The formation energy, Young's modulus, elastic constant C13 and elastic constant C44 of 10 crystals of space group P-4m2 were calculated with SevenNet-l3i5 by means of SevenNet 0.13.0. The values are reported in the table below.

```
crystal     formation energy (eV/atom)  Young's modulus (GPa)  C13 (GPa)  C44 (GPa)
Gd2MnFeSi2                     -0.6046                    109      80.33         43
VCo2MoSi2                      -0.3563                    132     159.76         47
TiFeNi3Pd3                     -0.3054                    163     151.34         77
Al2SbAs                        -0.3023                     60      47.66         27
In3AuP2Te2                     -0.2278                     40      37.86         13
CoNi3PdPt3                     -0.0863                    213     214.75        110
GaTlSb2                        -0.0218                     29      30.02         12
NbVCo3Cu3                       0.0299                    152     172.70         49
SiGeSn2                         0.0685                     60      42.62         26
Co3Ni3Ru2                       0.1142                    272     193.66        149
```

The highest Young's modulus in the table is found for Co3Ni3Ru2 (272 GPa), and the lowest Young's modulus for GaTlSb2 (29 GPa). A tendency is seen for the Young's modulus to increase with the elastic constant C44: crystals with a higher elastic constant C44 mostly show a higher Young's modulus. The 3 crystals that contain nickel have a mean Young's modulus of 216 GPa, while the mean for the remaining crystals is 83 GPa.